The refractive index at 193 nm and refractive index at 589 nm of 17 crystals that contain indium were calculated with r2SCAN (shifted to the HSE06 gap) in VASP and are listed below.

| crystal | structure | refractive index at 193 nm | refractive index at 589 nm |
|---|---|---|---|
| ScInC3N6 | Cm | 1.85 | 2.30 |
| Sc2In2P3F3 | C2 | 1.42 | 3.45 |
| GaInCu2S4 | I-42m | 2.50 | 2.77 |
| Ba3In2O6 | I4/mmm | 2.30 | 2.05 |
| In3Os | P4_2/mnm | 1.21 | 4.40 |
| Ga4InAg3S8 | P4/m | 2.28 | 2.56 |
| In4Cu4Se7S | Imm2 | 2.40 | 3.10 |
| Sc2In2As3F3 | C2 | 1.35 | 3.83 |
| Al7InN8 | P-3m1 | 2.88 | 2.24 |
| In6FeOs | Pmn2_1 | 1.08 | 4.59 |
| AlGa4In3N8 | Pm | 2.60 | 2.54 |
| AlGa4In3P8 | Pm | 2.00 | 3.22 |
| MgZnGa2In2O8 | Pm | 2.03 | 1.88 |
| AlGa4In3As8 | Pm | 1.58 | 3.62 |
| In2O3 | R-3c | 2.17 | 2.03 |
| ZnGa2In2CdO8 | Pm | 2.04 | 1.98 |
| In12FeOs3 | Amm2 | 1.16 | 4.53 |

The refractive index at 193 nm is highest for Al7InN8 (2.88) and lowest for In6FeOs (1.08). Crystals with a higher refractive index at 589 nm mostly have a lower refractive index at 193 nm. An exception: the refractive index at 589 nm of GaInCu2S4 is higher than that of MgZnGa2In2O8 (2.77 against 1.88), but its refractive index at 193 nm is higher (2.50 against 2.03). The 3 crystals that contain osmium have a mean refractive index at 193 nm of 1.15, the others one of 2.10.